Listed below are 7 crystals that contain silver together with their density and mean nearest-neighbour distance, as calculated with r2SCAN in VASP 6.6.1. It should be kept in mind that the mean atomic mass follows from the formula alone and is not a computed result.

| crystal | mean atomic mass (u) | density (g/cm³) | mean nearest-neighbour distance (Å) |
|---|---|---|---|
| Ag3Pt4 (I4/mmm) | 157.70 | 16.3 | 2.79 |
| Ag4Bi (Ccce) | 128.09 | 9.9 | 2.85 |
| InAg6Sn (P4/mmm) | 110.09 | 9.8 | 2.95 |
| SrAgAs (P6_3/mmc) | 90.14 | 6.0 | 2.86 |
| Ag2WO4 (spinel) | 66.23 | 7.5 | 1.99 |
| K2AgAs (Cmcm) | 65.25 | 3.6 | 2.98 |
| Ag2PdH2 (I4/mmm) | 64.84 | 9.3 | 1.80 |

- As a rule, crystals with a higher mean atomic mass also tend to have a higher density, though the tendency is not strict.
- The tendency breaks down for SrAgAs and Ag2PdH2: SrAgAs has the higher mean atomic mass of the two (90.14 u against 64.84 u), yet its density (6.0 g/cm³) is lower than that of Ag2PdH2 (9.3 g/cm³).
- The volume per atom explains the result. It is 24.921 Å³ for SrAgAs and 11.598 Å³ for Ag2PdH2, and this difference more than makes up for the heavier atoms of SrAgAs, so SrAgAs has the lower density.
- The density is highest for Ag3Pt4 (16.3 g/cm³) and lowest for K2AgAs (3.6 g/cm³).